Crystals that contain silicon: longitudinal speed of sound and Debye temperature

Calculations with LDA, performed in Quantum ESPRESSO, yield the longitudinal speed of sound and Debye temperature of the 8 crystals that contain silicon listed below. Unlike the other columns, the mean atomic mass is obtained from the formula and not from calculation.

<table>
<tr><th>crystal</th><th>longitudinal speed of sound (km/s)</th><th>elastic Debye temperature (K)</th><th>mean atomic mass (u)</th></tr>
<tr><td>Cu2HgSiS4 (I-42m)</td><td>4.99</td><td>307</td><td>60.50</td></tr>
<tr><td>SiGe (NiAs type)</td><td>5.10</td><td>326</td><td>50.36</td></tr>
<tr><td>TiSi (Cmmm)</td><td>7.19</td><td>520</td><td>37.98</td></tr>
<tr><td>TiNiSi (half-Heusler)</td><td>7.68</td><td>607</td><td>44.88</td></tr>
<tr><td>LiAlSi (half-Heusler)</td><td>8.32</td><td>669</td><td>20.67</td></tr>
<tr><td>TiSiC2 (P3m1)</td><td>9.08</td><td>684</td><td>24.99</td></tr>
<tr><td>SiO2 (rutile)</td><td>11.84</td><td>1190</td><td>20.03</td></tr>
<tr><td>Si3C5 (P-43m)</td><td>12.95</td><td>1298</td><td>18.04</td></tr>
</table>

Of all crystals listed, Si3C5 has the highest Debye temperature (1298 K) and Cu2HgSiS4 the lowest (307 K). The longitudinal speed of sound and the Debye temperature place the crystals in one and the same order, with no exception.